# Data on crystals of the CsCl type: density and volume per atom

Calculated with r2SCAN in GPAW 26.7.0, the density and volume per atom of 15 crystals of the CsCl type are set out below. Mean atomic masses are taken from the formulae and do not come from the calculations.

| crystal | mean atomic mass (u) | density (g/cm³) | volume per atom (Å³) |
|---|---|---|---|
| BeNi | 34 | 6.4 | 8.74 |
| VMn | 53 | 7.5 | 11.77 |
| TiBe | 28 | 3.8 | 12.58 |
| AlPt | 111 | 12.7 | 14.50 |
| TiOs | 119 | 13.5 | 14.65 |
| TiGa | 59 | 6.3 | 15.60 |
| TiAu | 122 | 11.7 | 17.35 |
| MgMn | 40 | 3.7 | 17.68 |
| InS | 73 | 6.0 | 20.43 |
| NaCl | 29 | 2.3 | 20.71 |
| NaAu | 110 | 8.7 | 20.89 |
| SbAs | 98 | 7.2 | 22.70 |
| LuCd | 144 | 9.9 | 24.08 |
| PbSe | 143 | 8.9 | 26.58 |
| YMg | 57 | 3.4 | 27.74 |

The values of density span the interval between NaCl, with 2.3 g/cm³, and TiOs, with 13.5 g/cm³. Crystals with a higher mean atomic mass tend to have a higher density as well. One departure from the tendency involves InS and VMn. Although InS has the higher mean atomic mass of the two, at 73 u against 53 u, its density of 6.0 g/cm³ is lower than the 7.5 g/cm³ of VMn. The atoms of InS are heavier than those of VMn, yet InS is less dense. The explanation is the volume per atom, 20.43 Å³ for InS against 11.77 Å³ for VMn, since density is the mean atomic mass divided by that volume. Another exception is found for LuCd and TiOs. Of the two, LuCd has the higher mean atomic mass, at 144 u against 119 u, but its density (9.9 g/cm³) is lower than that of TiOs (13.5 g/cm³). The lower density of LuCd compared with TiOs, despite its heavier atoms, comes from its larger volume per atom, 24.08 Å³ as opposed to 14.65 Å³. Density is mean atomic mass over volume per atom.